## Crystals of space group R-3: density of states near the Fermi level and net spin moment per atom

For 9 crystals of space group R-3, the table gives the density of states near the Fermi level and net spin moment per atom as calculated with r2SCAN in VASP. PBEsol supplies the relaxed structures on which these calculations rest. Unlike the other columns, the mean atomic mass is not a calculated result but follows from the formula.

| crystal | DOS within 0.2 eV of the Fermi level (states/eV per atom) | net moment per atom (μB) | mean atomic mass (u) |
|---|---|---|---|
| Cr2Te3 | 0.21 | 0.022 | 97.4 |
| La2MnFeO6 | 0.20 | 0.100 | 48.5 |
| AlRuBi2O6 | 0.40 | 0.100 | 64.2 |
| La2AlRuO6 | 0.42 | 0.100 | 50.2 |
| CuSnF6 | 0.53 | 0.125 | 37.0 |
| CaY2CrO6 | 0.54 | 0.200 | 36.6 |
| CuSnO3 | 0.57 | 0.200 | 46.1 |
| VAlO3 | 0.18 | 0.400 | 25.2 |
| TiFeO3 | 0.18 | 0.800 | 30.3 |

Of all entries, TiFeO3 shows the largest net spin moment per atom (0.800 μB), while Cr2Te3 shows the smallest net spin moment per atom (0.022 μB). On the whole, the crystals with the higher mean atomic mass have the smaller net spin moment per atom. CuSnO3 and CuSnF6 break the tendency. The mean atomic mass is higher for CuSnO3 (46.1 u, against 37.0 u), while the net spin moment per atom is larger for CuSnO3 (0.200 μB, against 0.125 μB).